## Mean nearest-neighbour distance and surface energy of films that contain tin

I calculated the mean nearest-neighbour distance and surface energy of 6 films that contain tin with rigid-ion Morse in LAMMPS, and the results are in the table below.

```json
[
  {"crystal": "MgSnO3(0001)", "crystal structure": "R-3", "film": "9.4 Å", "mean nearest-neighbour distance (Å)": 2.004, "surface energy (J/m²)": 0.99},
  {"crystal": "ZnSnO3(001)", "crystal structure": "C2/m", "film": "12.0 Å", "mean nearest-neighbour distance (Å)": 1.957, "surface energy (J/m²)": 1.06},
  {"crystal": "SnO2(001)", "crystal structure": "Fd-3m", "film": "6.7 Å", "mean nearest-neighbour distance (Å)": 2.015, "surface energy (J/m²)": 1.31},
  {"crystal": "TiSnO4(100)", "crystal structure": "I-4m2", "film": "3.8 Å", "mean nearest-neighbour distance (Å)": 1.891, "surface energy (J/m²)": 1.59},
  {"crystal": "GeSnO4(110)", "crystal structure": "I4_1md", "film": "4.6 Å", "mean nearest-neighbour distance (Å)": 1.807, "surface energy (J/m²)": 1.96},
  {"crystal": "SnSiO4(100)", "crystal structure": "Pmn2_1", "film": "4.5 Å", "mean nearest-neighbour distance (Å)": 1.701, "surface energy (J/m²)": 2.11}
]
```

On the whole, the surface energy tends to be lower where the mean nearest-neighbour distance is larger. This does not hold for SnO2(001) and MgSnO3(0001). Although SnO2(001) has a larger mean nearest-neighbour distance, 2.015 Å against 2.004 Å, its surface energy of 1.31 J/m² is higher than the 0.99 J/m² of MgSnO3(0001). The surface energy ranges from 0.99 J/m² for MgSnO3(0001) to 2.11 J/m² for SnSiO4(100).